Listed below are 13 crystals of space group F-43m together with their volume per atom and density. These values were obtained from calculations with PBE performed in VASP 6.6.1.

```
crystal  volume per atom (Å³)  density (g/cm³)
HoGe4Bi                  21.8              8.4
PtSi4Ge                  16.0              6.6
WSi4C                    13.0              6.5
ZnSe5                    21.8              5.8
Ge                       23.9              5.1
Zr2Si                    23.1              5.0
Ge4P                     22.8              4.7
Sn2C3                    21.3              4.3
Al2Co                    15.8              4.0
CaZnBr4                  30.7              3.8
BaSrAl4                  24.9              3.7
Li4ZrO3                  14.4              2.4
CaAl4O                   19.2              2.4
```

- With values of volume per atom of 16.0 Å³ and 15.8 Å³, PtSi4Ge and Al2Co were almost alike in this respect, yet their density was clearly different: 6.6 g/cm³ for PtSi4Ge and 4.0 g/cm³ for Al2Co.
- No clear relation between the volume per atom and the density was evident in this table.
- The density of each crystal equalled its mean atomic mass over its volume per atom, where a mass in u divided by a volume in Å³, times 1.6605, gave the value in g/cm³.
- For the rest of the table the mean density was 4.2 g/cm³, whereas for the 4 crystals that contain germanium it was 6.2 g/cm³.